## Maximum zone-centre phonon frequency without LO shift and band gap of crystals of three elements

Below are the maximum zone-centre phonon frequency without LO shift and band gap of 12 crystals of three elements. They were calculated with VASP 6.6.1, using PW91.

```
crystal	max. phonon at Γ, no LO shift (cm⁻¹)	band gap (eV)
NaLiC2 (Imm2)	1877	3.50
LaScO3 (P3m1)	568	3.47
SrCaO2 (R-3m)	438	3.37
KNaO (half-Heusler)	239	1.73
CdZnS2 (P-4m2)	292	1.34
ZrPtGe (half-Heusler)	201	1.19
ScAlN2 (P4/mmm)	619	0.73
ZnCdTe2 (P-4m2)	160	0.71
KTl2Bi (Heusler)	113	0.00
ZnGeN2 (R3m)	746	0.00
ZrW3N4 (Pm-3m)	492	0.00
RbBiO3 (cubic perovskite)	461	0.00
```

At 1877 cm⁻¹, NaLiC2 showed the highest maximum zone-centre phonon frequency without LO shift of the table. KTl2Bi showed the lowest maximum zone-centre phonon frequency without LO shift, at 113 cm⁻¹. Comparing band gap with maximum zone-centre phonon frequency without LO shift for these crystals gave no clear tendency in either direction. The band gap of NaLiC2 (3.50 eV) was close to that of LaScO3 (3.47 eV). Their maximum zone-centre phonon frequency without LO shift, however, was clearly different, at 1877 cm⁻¹ and 568 cm⁻¹. PW91 usually underestimates band gaps compared with measured ones.